# Calculated maximum atomic spin moment and gap between filled and empty levels of point defects in crystals that contain oxygen

Each row holds one of 15 point defects in crystals that contain oxygen. The columns give the maximum atomic spin moment and gap between filled and empty levels, calculated with r2SCAN+rVV10 in the unnamed code. These calculations start from structures relaxed with PBE.

```
crystal      crystal structure                                      defect  max. spin moment of an atom (μB)  gap between filled and empty levels (eV)
CsInWMoO8                 P3m1           Cs interstitial, cell of 37 atoms                               0.1                                     0.356
SiGeO4                  P2_1/c                  Bi-doped, cell of 48 atoms                               0.1                                     0.351
SrAg4PbO4                   C2                   P-doped, cell of 30 atoms                               0.2                                     0.514
Mg2SnO4                   Imma                  In-doped, cell of 28 atoms                               0.2                                     0.000
ZnSiO3                    C2/m         Zn-on-Si antisite, cell of 30 atoms                               0.3                                     0.000
HfGeO4                  I4_1/a                  Nb-doped, cell of 24 atoms                               0.4                                     0.629
Ba4Ti2PtO10               Cmce                Ti vacancy, cell of 33 atoms                               0.8                                     0.000
CaCrO4                I4_1/amd                 O vacancy, cell of 35 atoms                               1.3                                     0.028
MgZn2O3                 Cmc2_1                  Ni-doped, cell of 24 atoms                               1.6                                     0.893
MgNiO2                    C2/m  Ni vacancy (site 2 of 2), cell of 23 atoms                               1.6                                     0.000
Na2FeO4                   Cmcm                                      25% Mg                               1.7                                     0.000
Li2MgMn3O8                R-3m            F interstitial, cell of 29 atoms                               2.5                                     0.000
AlFe2BiO6                   R3                Al vacancy, cell of 39 atoms                               3.8                                     0.457
Ba2MnO3                   C2/c                  Ga-doped, cell of 24 atoms                               3.8                                     0.398
Mn5O8                     C2/m                   W-doped, cell of 26 atoms                               3.8                                     0.115
```

The maximum atomic spin moment varies without a clear pattern when the crystals are compared by gap between filled and empty levels. A mean maximum atomic spin moment of 3.4 μB holds for the 3 crystals that contain manganese. The remaining crystals give a mean of 1.0 μB.